I have now computed gap between filled and empty levels, defect formation energy, maximum shift of a host atom and outward shift of the neighbours for 10 point defects in crystals that contain yttrium with PBEsol, running VASP, and the results are collected in the following table.

| crystal | crystal structure | defect | gap between filled and empty levels (eV) | defect formation energy (eV) | max. shift of a host atom (Å) | mean outward shift of neighbours (Å) |
|---|---|---|---|---|---|---|
| YNbO4 | P2_1 | O vacancy (site 1 of 4), cell of 23 atoms | 0.059 | 5.5 | 0.2 | 0.09 |
| Y2Sc2InN5 | C2/m | Y vacancy, cell of 29 atoms | 0.000 | 8.9 | 0.2 | 0.15 |
| YScGaInN4 | P2/m | In-on-Sc antisite, cell of 32 atoms | 0.270 | 4.2 | 0.1 | 0.05 |
| YSc2In2N5 | Cm | N vacancy (next to 1 In, 3 Sc and 2 Y), cell of 29 atoms | 0.000 | 3.3 | 0.2 | 0.06 |
| YScAl2N4 | P2/m | Sc-on-Al antisite (site 2 of 2), cell of 32 atoms | 0.424 | −1.0 | 0.1 | 0.07 |
| LuY2ScO6 | R3 | Sc-on-Y antisite (site 1 of 2), cell of 30 atoms | 4.173 | 0.3 | 0.1 | −0.12 |
| YAlO3 | R32 | Y-on-Al antisite, cell of 40 atoms | 4.233 | −1.6 | 0.3 | 0.20 |
| YSc4GaN6 | P2/m | N vacancy (site 3 of 4), cell of 23 atoms | 0.000 | 3.9 | 0.1 | 0.07 |
| YV2InO8 | I-4 | V vacancy (site 1 of 2), cell of 23 atoms | 0.000 | 15.3 | 0.5 | 0.33 |
| YSc2InN4 | I-4m2 | In vacancy, cell of 31 atoms | 0.000 | 4.5 | 0.1 | 0.11 |

- On the whole, a smaller gap between filled and empty levels is mostly found in the crystals whose defect formation energy is higher.
- The trend does not hold for the O vacancy in YNbO4 and the N vacancy in YSc2In2N5. Although the defect formation energy of the O vacancy in YNbO4 is higher (5.5 eV compared with 3.3 eV), its gap between filled and empty levels of 0.059 eV is larger than the 0.000 eV of the N vacancy in YSc2In2N5.
- The mean gap between filled and empty levels differs between the two groups, at 2.116 eV for the 4 crystals that contain oxygen and 0.116 eV for all others.

Each defect here is neutral, and its energy assumes that atoms are exchanged with the pure elements.